# Oxygen-doped crystals: change in volume per atom, distance to the site's neighbours, density of states near the Fermi level and substitution energy

The unnamed code was used with r2SCAN for all entries. The table holds change in volume per atom, distance to the site's neighbours, density of states near the Fermi level and substitution energy. It covers 13 oxygen-doped crystals.

```json
[
  {"crystal": "Ti8C5", "crystal structure": "R-3m", "defect": "O-doped, cell of 52 atoms", "change in volume (%)": -0.3, "mean distance to neighbours (Å)": 2.18, "DOS within 0.4 eV of the Fermi level (states/eV per atom)": 0.5, "substitution energy (eV)": -4.01},
  {"crystal": "Ti6AlSiC4", "crystal structure": "P-6m2", "defect": "O-doped, cell of 48 atoms", "change in volume (%)": -0.5, "mean distance to neighbours (Å)": 2.15, "DOS within 0.4 eV of the Fermi level (states/eV per atom)": 0.3, "substitution energy (eV)": -3.65},
  {"crystal": "In2AsN", "crystal structure": "R3m", "defect": "O-doped, −2% biaxial strain in the (0001) plane, cell of 28 atoms", "change in volume (%)": -0.1, "mean distance to neighbours (Å)": 2.34, "DOS within 0.4 eV of the Fermi level (states/eV per atom)": 0.2, "substitution energy (eV)": -2.30},
  {"crystal": "Nb4N5", "crystal structure": "I4/m", "defect": "O-doped, cell of 36 atoms", "change in volume (%)": 0.3, "mean distance to neighbours (Å)": 2.27, "DOS within 0.4 eV of the Fermi level (states/eV per atom)": 0.2, "substitution energy (eV)": -1.94},
  {"crystal": "Ta3CN2", "crystal structure": "Cm", "defect": "O-doped, cell of 36 atoms", "change in volume (%)": 0.1, "mean distance to neighbours (Å)": 2.27, "DOS within 0.4 eV of the Fermi level (states/eV per atom)": 0.4, "substitution energy (eV)": -1.75},
  {"crystal": "HfNb3C2N2", "crystal structure": "P-6m2", "defect": "O-doped, cell of 32 atoms", "change in volume (%)": 0.2, "mean distance to neighbours (Å)": 2.29, "DOS within 0.4 eV of the Fermi level (states/eV per atom)": 0.3, "substitution energy (eV)": -1.63},
  {"crystal": "Zr2HfTi2N5", "crystal structure": "Cm", "defect": "O-doped, cell of 30 atoms", "change in volume (%)": 0.1, "mean distance to neighbours (Å)": 2.33, "DOS within 0.4 eV of the Fermi level (states/eV per atom)": 0.4, "substitution energy (eV)": -1.51},
  {"crystal": "Hf8CN4", "crystal structure": "R-3m", "defect": "O-doped, cell of 26 atoms", "change in volume (%)": -0.1, "mean distance to neighbours (Å)": 2.28, "DOS within 0.4 eV of the Fermi level (states/eV per atom)": 0.4, "substitution energy (eV)": -0.92},
  {"crystal": "ZrHf2Ta3N6", "crystal structure": "P3m1", "defect": "O-doped, cell of 48 atoms", "change in volume (%)": 0.2, "mean distance to neighbours (Å)": 2.28, "DOS within 0.4 eV of the Fermi level (states/eV per atom)": 0.3, "substitution energy (eV)": -0.85},
  {"crystal": "Cr2N", "crystal structure": "P-31m", "defect": "O-doped, cell of 27 atoms", "change in volume (%)": 0.1, "mean distance to neighbours (Å)": 1.93, "DOS within 0.4 eV of the Fermi level (states/eV per atom)": 1.0, "substitution energy (eV)": -0.32},
  {"crystal": "W2MoN3", "crystal structure": "P-6m2", "defect": "O-doped, +2% biaxial strain in the (0001) plane, cell of 24 atoms", "change in volume (%)": 0.9, "mean distance to neighbours (Å)": 2.29, "DOS within 0.4 eV of the Fermi level (states/eV per atom)": 0.5, "substitution energy (eV)": -0.03},
  {"crystal": "Ta2W2CN3", "crystal structure": "P3m1", "defect": "O-doped, cell of 32 atoms", "change in volume (%)": 0.7, "mean distance to neighbours (Å)": 2.26, "DOS within 0.4 eV of the Fermi level (states/eV per atom)": 0.2, "substitution energy (eV)": 0.32},
  {"crystal": "ZrB2", "crystal structure": "P6/mmm", "defect": "O-doped, cell of 24 atoms", "change in volume (%)": 1.9, "mean distance to neighbours (Å)": 2.03, "DOS within 0.4 eV of the Fermi level (states/eV per atom)": 0.2, "substitution energy (eV)": 1.44}
]
```

Among these crystals, O-doped ZrB2 has the highest substitution energy. O-doped Ti8C5 has the lowest one. There is a trend here. Where the change in volume per atom is larger, the substitution energy is mostly higher as well. O-doped Nb4N5 and O-doped Hf8CN4 break this trend. O-doped Nb4N5 has the larger change in volume per atom of the two, 0.3 % against -0.1 %. Yet its substitution energy is lower: -1.94 eV against -0.92 eV. The mean substitution energy is -3.06 eV for the 3 crystals that contain titanium. It is -0.80 eV for the remaining ones.

Two conventions apply. The defects are neutral. Atoms are exchanged with the pure elements.